**Computed density of states near the Fermi level and defect formation energy, point defects in crystals that contain titanium**

This table holds density of states near the Fermi level and defect formation energy of 16 point defects in crystals that contain titanium, each computed with PBE using the unnamed code.

```
crystal     crystal structure                                                                   defect  DOS within 0.4 eV of the Fermi level (states/eV per atom)  defect formation energy (eV)
TiRuO4                P-42_1m                                      Ti-on-Ru antisite, cell of 24 atoms                                                      0.434                         -5.95
TiMo7N8                  P3m1                        Ti-on-Mo antisite (site 1 of 3), cell of 32 atoms                                                      0.466                         -2.33
Ti3MoN2                  Imm2  B interstitial, −3% biaxial strain in the (001) plane, cell of 31 atoms                                                      0.595                         -0.43
Ti5Nb                  P6/mmm                       Nb-on-Ti antisite (11-fold site), cell of 36 atoms                                                      1.329                         -0.11
ZrTiSi4                  F222                                      Ti-on-Zr antisite, cell of 36 atoms                                                      0.368                         -0.04
Ti2CoNiSi8               Cmmm                                        Si interstitial, cell of 25 atoms                                                      0.329                          0.03
LiTiO2               I4_1/amd                                             Li vacancy, cell of 31 atoms                                                      0.358                          1.48
Ti2CdPb                I4/mmm                                             Pb vacancy, cell of 31 atoms                                                      1.048                          1.59
TiB                      Pnma                                              B vacancy, cell of 31 atoms                                                      0.608                          1.64
TiPt                     Pmma                                      Pt-on-Ti antisite, cell of 32 atoms                                                      0.973                          2.09
TiCrMo2B4                Amm2                                         N interstitial, cell of 25 atoms                                                      0.501                          2.32
Ti3WSi3Ge                  Pm          Si vacancy (next to 4 Ge, 2 Si, 4 Ti and 2 W), cell of 31 atoms                                                      0.714                          2.44
ZrTi2N3                I4/mmm                                             Ti vacancy, cell of 29 atoms                                                      0.308                          2.49
Ti2AlN3                  C2/m                                N vacancy (site 3 of 4), cell of 35 atoms                                                      0.284                          2.71
Zr3TiN2                  Amm2                               Zr vacancy (site 1 of 2), cell of 23 atoms                                                      0.643                          3.34
TiReSi                  P-62m                        Re-on-Si antisite (6-fold site), cell of 27 atoms                                                      0.391                          3.66
```

This table shows no consistent relation between the defect formation energy and the density of states near the Fermi level.